Take 7 crystals of three elements. Their maximum atomic spin moment and band gap on the k-point mesh were worked out with r2SCAN in VASP 6.6.1, and that is what the table shows. The starting point is a set of structures relaxed with PBE+U, a different method from the one behind these results. A gap below 0.1 eV counts as zero. Unlike the other columns, the mean atomic mass follows from the formula alone.

```
crystal           mean atomic mass (u)  max. spin moment of an atom (μB)  gap on the k-point mesh (eV)
CoCu2F4 (P4_122)                  37.4                              2.75                           0.6
CaVF5 (C2/c)                      26.6                              1.86                           1.1
V3Cu3O8 (R-3m)                    33.7                              1.29                           0.0
Al2CoO4 (spinel)                  25.3                              2.65                           2.3
Sr3V2O8 (R-3m)                    37.9                              0.00                           3.8
FeBi2O4 (P4/ncc)                  76.8                              3.64                           1.1
CoNiF5 (C2/c)                     30.4                              3.16                           0.6
```

Sr3V2O8 comes out with the largest band gap on the k-point mesh in the table, 3.8 eV, while V3Cu3O8 has the smallest, 0.0 eV. In this table the band gap on the k-point mesh and the maximum atomic spin moment don't show any clear relation to each other.